Below are the band gaps of 11 crystals that contain oxygen. These were computed, not measured. We used WC as run in Elk. We did not relax the structures here. That had been done earlier with PBEsol. The mean atomic mass was not a result of the calculations. It followed from the formula.

```
crystal	band gap (eV)	mean atomic mass (u)
SiO2 (P4_2/mnm)	5.3	20
Li2O (antifluorite)	4.9	10
Sr2HfTiO6 (Fm-3m)	2.5	50
NbAlO4 (P-4m2)	2.3	31
TiO2 (rutile)	1.8	27
KYSO (Pmm2)	1.7	44
GeO2 (P4_2/mnm)	1.5	35
LaNbO4 (P-4m2)	1.4	49
SrSnO3 (cubic perovskite)	1.3	51
SnO2 (P4_2/mnm)	0.9	50
Hf2SiO (R-3m)	0.0	100
```

We saw a tendency in the table. Where the band gap was larger, the mean atomic mass was mostly lower. Sr2HfTiO6 went against this. Its band gap was larger than that of GeO2 (2.5 eV against 1.5 eV). Yet its mean atomic mass was higher: 50 u against 35 u. SiO2 had the largest band gap in the table, 5.3 eV. Hf2SiO had the smallest, 0.0 eV.